**The minimum direct gap, mean nearest-neighbour distance, ionisation energy and electron affinity of films with (110) faces that contain oxygen**

Calculations with PBE in the unnamed code gave the minimum direct gap, mean nearest-neighbour distance, ionisation energy and electron affinity of 9 films with (110) faces that contain oxygen. These values are collected in the table.

| crystal | crystal structure | film | minimum direct gap (eV) | mean nearest-neighbour distance (Å) | ionisation energy (eV) | electron affinity (eV) |
|---|---|---|---|---|---|---|
| V2Cd2O7(110) | C2/m | 16.6 Å | 2.664 | 1.814 | 7.16 | 4.6 |
| Mg2As2O7(110) | C2/m | 15.5 Å | 3.281 | 1.764 | 7.58 | 4.3 |
| Ba2YNbO6(110) | Fm-3m | 12.0 Å | 2.530 | 2.165 | 5.22 | 2.7 |
| HfO2(110) | P4_2/mnm | 6.9 Å | 3.967 | 2.000 | 7.44 | 3.5 |
| Na5La3Lu2O10(110) | – | 8 Å, Lu at the surface | 2.000 | 2.233 | 4.29 | 2.3 |
| TiO2(110) | C2/m | 3.6 Å | 3.201 | 1.820 | 7.51 | 4.3 |
| HfSnO4(110) | I4_1/amd | 9.6 Å | 1.957 | 2.000 | 7.15 | 5.2 |
| MgZnCd2S2O2(110) | Amm2 | 7.0 Å | 1.506 | 2.071 | 5.63 | 4.2 |
| MgZn2CdO4(110) | Amm2 | 7.7 Å | 0.660 | 1.939 | 5.29 | 4.6 |

In electron affinity, HfSnO4(110) leads the table with 5.2 eV. Na5La3Lu2O10(110) comes last with 2.3 eV. Where the mean nearest-neighbour distance is larger, the electron affinity is mostly smaller. HfSnO4(110) and Mg2As2O7(110) break the tendency. With 2.000 Å, the mean nearest-neighbour distance of HfSnO4(110) is larger than the 1.764 Å of Mg2As2O7(110). Its electron affinity, 5.2 eV, is larger than the 4.3 eV of Mg2As2O7(110).